## Comparing films that contain phosphorus by band gap and electron affinity

In this example, GPAW and PBE0@PBE were used to calculate the band gap and electron affinity for 10 films that contain phosphorus, and the results are collected in the table below. These calculations start from structures that had already been relaxed with PBE.

```
crystal	crystal structure	film	band gap (eV)	electron affinity (eV)
Al2SbP(11-20)	R3m	16.6 Å	1.70	3.7
Al5Ga5As6P4(11-20)	–	10 Å, P at the surface	2.10	3.9
Al3Ga2As2P3(100)	Imm2	7.9 Å	2.63	3.6
Ga2AsP(11-20)	R3m	6.0 Å	1.67	4.3
B7As2P5(110)	–	11 Å, As at the surface	1.79	4.2
Al2AsP(010)	Cm	17.9 Å	2.38	3.9
AlP(10-10)	wurtzite	13.5 Å	3.17	3.3
Si2P2O(010)	Cmc2_1	12.7 Å	2.47	3.5
GaP(10-10)	wurtzite	6.7 Å	2.97	3.2
Ga3SbAsP(010)	Cm	8.2 Å	2.32	3.3
```

One trend stands out: when the band gap is larger, the electron affinity is in most cases smaller. Exceptions do occur, such as Al3Ga2As2P3(100) compared with Ga3SbAsP(010). With 2.63 eV against 2.32 eV, Al3Ga2As2P3(100) has the larger band gap, but its electron affinity (3.6 eV) is larger than that of Ga3SbAsP(010) (3.3 eV). Looking down the column, AlP(10-10) has the largest band gap in the table (3.17 eV), while Ga2AsP(11-20) has the smallest (1.67 eV).